With PBEsol in the unnamed code, we calculate the bulk modulus, Debye temperature and lattice parameter c of 6 crystals of space group Aem2 and list them below. The formula fixes the mean atomic mass, so no calculation enters it.

```
crystal,bulk modulus (GPa),elastic Debye temperature (K),mean atomic mass (u),c (Å)
Li2HgSiSe4,34.32,191.15,69.8,10.95
CdCu2SnTe4,48.61,169.47,108.6,12.26
CdCu2SiTe4,52.55,191.19,97.2,11.94
Hf3TaSiGe,162.87,372.31,136.2,9.15
VMoSi2Ge2,181.59,620.72,58.1,7.99
Hf3TaSiC,181.93,397.69,126.1,8.68
```

The Debye temperature is highest for VMoSi2Ge2 and lowest for CdCu2SnTe4: 620.72 K against 169.47 K. On the whole, the crystals with the higher Debye temperature have the smaller lattice parameter c. CdCu2SiTe4 and Li2HgSiSe4 break the tendency. The Debye temperature is higher for CdCu2SiTe4 (191.19 K, against 191.15 K), while the lattice parameter c is larger for CdCu2SiTe4 (11.94 Å, against 10.95 Å).